This table holds calculated values of the maximum shift of a host atom and defect formation energy for 11 point defects in crystals that contain tin, obtained with PET-OMat-S+D3(BJ) in UPET.

| crystal | crystal structure | defect | max. shift of a host atom (Å) | defect formation energy (eV) |
|---|---|---|---|---|
| CdCu2SnSe4 | I-42m | Sn interstitial, cell of 33 atoms | 1.869 | 1.6 |
| HfSn3O8 | C222 | Hf interstitial, cell of 37 atoms | 1.738 | -0.1 |
| Sn4SeS7 | Pm | Sn interstitial, cell of 25 atoms | 1.198 | 0.4 |
| SnSe2 | – | Sn vacancy, sheet, cell of 35 atoms | 0.770 | 2.5 |
| SnO2 | P4_2/mnm | O interstitial, cell of 25 atoms | 0.728 | 4.9 |
| CuAgHgSnTe4 | I-4 | Hg vacancy, cell of 31 atoms | 0.345 | 0.9 |
| Si7SnC8 | Pm | C-on-Si antisite (site 5 of 7), cell of 32 atoms | 0.217 | 4.3 |
| Ge5Sn3 | P3m1 | Sn-on-Ge antisite (site 3 of 5), cell of 32 atoms | 0.189 | 0.3 |
| TiSn2Se6 | P-3m1 | Li interstitial, cell of 37 atoms | 0.175 | -1.8 |
| PtSn2S6 | P-3m1 | Sn-on-Pt antisite, cell of 36 atoms | 0.165 | -0.3 |
| SiSnC2 | P3m1 | Sn vacancy (site 1 of 2), cell of 31 atoms | 0.151 | 5.3 |

The maximum shift of a host atom is largest for the Sn interstitial in CdCu2SnSe4, at 1.869 Å, and smallest for the Sn vacancy in SiSnC2, at 0.151 Å. In this table, the defect formation energy does not follow the maximum shift of a host atom in any clear way.